A table of mean nearest-neighbour distance, density, formation energy and band gap for crystals that contain iodine

The values in the table below are the mean nearest-neighbour distance, density, formation energy and band gap of 10 crystals that contain iodine, calculated with r2SCAN using GPAW 26.7.0.

| crystal | structure | mean nearest-neighbour distance (Å) | density (g/cm³) | formation energy (eV/atom) | band gap (eV) |
|---|---|---|---|---|---|
| ZrPbPI | R3m | 2.8020 | 6.36 | -0.656 | 0.0 |
| CsCdIBr2 | P4/mmm | 3.0560 | 4.79 | -1.479 | 0.9 |
| CsGeIBr2 | Amm2 | 2.9074 | 4.20 | -1.271 | 1.0 |
| TlGeI3 | R3m | 2.8917 | 5.00 | -0.597 | 1.1 |
| CsAsI4 | Cmmm | 3.0206 | 3.92 | -0.773 | 1.2 |
| Tl2IBr | P4/mmm | 3.4392 | 6.27 | -0.943 | 2.1 |
| SrTlI3 | Cmcm | 3.3172 | 5.11 | -1.630 | 3.8 |
| Ca4I5Br3 | Cm | 2.9998 | 3.69 | -2.152 | 4.0 |
| CsKI2 | P-3m1 | 3.6594 | 3.44 | -1.848 | 4.4 |
| Cs3I2Br | I4/mmm | 3.7631 | 3.62 | -1.968 | 4.4 |

The largest mean nearest-neighbour distance belongs to Cs3I2Br and the smallest mean nearest-neighbour distance belongs to ZrPbPI, with values of 3.7631 Å and 2.8020 Å. The band gap follows the mean nearest-neighbour distance fairly well, in the sense that crystals whose mean nearest-neighbour distance is larger mostly have a larger band gap too. Not every pair fits, though. CsCdIBr2 has a mean nearest-neighbour distance of 3.0560 Å and TlGeI3 one of 2.8917 Å, so CsCdIBr2 is the one with the larger mean nearest-neighbour distance, and still its band gap of 0.9 eV is smaller than the 1.1 eV of TlGeI3. A similar mean nearest-neighbour distance does not guarantee a similar band gap: CsAsI4 and Ca4I5Br3 have mean nearest-neighbour distances of 3.0206 Å and 2.9998 Å but band gaps of 1.2 eV and 4.0 eV.